We calculated the shear modulus, mean nearest-neighbour distance and Poisson's ratio of 19 crystals of space group P2/m with PET-OMat-S+D3(BJ), running the calculations in UPET 0.3.1. The table gathers the results. One column needs no calculation at all: the mean atomic mass comes straight from the formula.

| crystal | shear modulus (GPa) | mean nearest-neighbour distance (Å) | mean atomic mass (u) | Poisson's ratio |
|---|---|---|---|---|
| BiSbTeSe2 | 18 | 2.90 | 123.3 | 0.2850 |
| TaBiBr8 | 7 | 2.59 | 102.9 | 0.2879 |
| Sc3AlIn2N6 | 133 | 2.20 | 39.6 | 0.2205 |
| Ca2Mg4Se3S3 | 46 | 2.69 | 42.5 | 0.2181 |
| BiSbSe2S | 19 | 2.82 | 104.1 | 0.2812 |
| ZrSnS4 | 23 | 2.56 | 56.4 | 0.2601 |
| ZrSiS4 | 26 | 2.39 | 41.3 | 0.2401 |
| TaPBr8 | 10 | 2.49 | 85.1 | 0.2412 |
| CaCdI4 | 8 | 3.04 | 110.0 | 0.2828 |
| ScAgCl4 | 6 | 2.52 | 49.1 | 0.3196 |
| Sb4Se3S3 | 18 | 2.74 | 82.0 | 0.2885 |
| Sc5AlN6 | 156 | 2.19 | 28.0 | 0.2060 |
| ScAgI4 | 9 | 2.90 | 110.1 | 0.2921 |
| MgCdCl4 | 10 | 2.54 | 46.4 | 0.2943 |
| MgZnCl4 | 14 | 2.48 | 38.6 | 0.2737 |
| ZrSnSe2S2 | 21 | 2.62 | 72.0 | 0.2575 |
| ZrHfSe4 | 29 | 2.67 | 97.6 | 0.2143 |
| PtSnS4 | 31 | 2.43 | 73.7 | 0.2312 |
| ScAgBr4 | 8 | 2.68 | 78.7 | 0.3050 |

Scanning the shear modulus column, you will find the largest value for Sc5AlN6, at 156 GPa, and the smallest for ScAgCl4, at 6 GPa. In this table, shear modulus and Poisson's ratio tend to pull against each other, with a higher shear modulus in most cases pairing with a lower Poisson's ratio.

Not every pair follows this rule. BiSbSe2S has a higher shear modulus than TaPBr8 (19 GPa against 10 GPa), yet its Poisson's ratio is higher: 0.2812 against 0.2412. Splitting the table helps here. Crystals that contain scandium, 5 in all, average 62 GPa in shear modulus, and the rest average 20 GPa.